Table of formation energy and density of states near the Fermi level for crystals that contain aluminium

The table lists the formation energy and density of states near the Fermi level of 7 crystals that contain aluminium, calculated with r2SCAN in the unnamed plane-wave code.

\begin{tabular}{lrrr}
\hline
crystal & structure & formation energy (eV/atom) & DOS within 0.2 eV of the Fermi level (states/eV per atom) \\
\hline
Al2NiRh & Heusler & -0.8671 & 0.6 \\
AlMoN2 & P3m1 & -0.7458 & 0.7 \\
Al3NiCuRh & Amm2 & -0.5249 & 0.3 \\
Al2CoNi & P2\_1 & -0.4724 & 0.7 \\
Ti2AlB & P6\_3/mmc & -0.4017 & 0.6 \\
AlGa2Co2 & P-3m1 & -0.2353 & 0.8 \\
ScAl3C3 & P-6m2 & 0.1527 & 0.5 \\
\hline
\end{tabular}

Of the crystals in the table, ScAl3C3 has the highest formation energy (0.1527 eV/atom) and Al2NiRh has the lowest formation energy (-0.8671 eV/atom). In this table, the formation energy and the density of states near the Fermi level show no clear relation to each other. Among the crystals, 3 contain nickel. Their mean formation energy is -0.6215 eV/atom, while the other crystals have a mean of -0.3075 eV/atom.